Using SevenNet 0.13.0 and SevenNet-l3i5, we obtained the lattice parameter c and volume per atom of 6 crystals of space group Pmn2_1 that contain bismuth, listed in the table that follows. The mean atomic mass listed alongside is simply derived from each formula.

```
crystal  mean atomic mass (u)  c (Å)  volume per atom (Å³)
FeBiI                   130.6  6.549                23.820
FeBiBr                  114.9  6.302                22.015
FeBiCl                  100.1  6.181                21.748
InNi2Bi                 110.3  5.320                17.735
GaNi2Bi                  99.0  5.078                16.101
TaBiO4                   75.7  4.695                14.555
```

Of all the entries, FeBiI reaches the largest lattice parameter c (6.549 Å), while TaBiO4 has the smallest lattice parameter c (4.695 Å). The volume per atom and the lattice parameter c put the crystals in the same order without a single exception. The lattice parameter c grows steadily along FeBiCl 6.181 Å, FeBiBr 6.302 Å, FeBiI 6.549 Å, as one element is replaced by the next one down its group. Splitting the table, we find a mean lattice parameter c of 6.344 Å for the 3 crystals that contain iron and of 5.031 Å for all others.